### Calculated mean nearest-neighbour distance and density of crystals of space group Pa-3

For 11 crystals of space group Pa-3, the table lists mean nearest-neighbour distance and density. These are calculated values, obtained with LDA in SIESTA. Just to be clear, the mean atomic masses are not computed results but are simply derived from the formulae.

| crystal | mean nearest-neighbour distance (Å) | mean atomic mass (u) | density (g/cm³) |
|---|---|---|---|
| TiS2 | 2.42 | 37.3 | 3.6 |
| GeS2 | 2.45 | 45.6 | 4.2 |
| ReTe2 | 2.67 | 147.1 | 10.8 |
| ZrS2 | 2.55 | 51.8 | 4.3 |
| HfSe2 | 2.65 | 112.1 | 8.3 |
| HfS2 | 2.52 | 80.9 | 6.9 |
| TaS2 | 2.45 | 81.7 | 7.7 |
| PdSb2 | 2.67 | 116.6 | 8.7 |
| GaSb | 2.63 | 95.7 | 6.2 |
| AuSb2 | 2.77 | 146.8 | 9.8 |
| TaTe2 | 2.78 | 145.4 | 9.4 |

The table suggests that the mean atomic mass tends to be higher in crystals whose mean nearest-neighbour distance is larger, at least as a rule. Take ZrS2 and TaS2, which do not fit: the mean nearest-neighbour distance of ZrS2 is larger (2.55 Å, against 2.45 Å for TaS2), whilst its mean atomic mass is lower (51.8 u, against 81.7 u).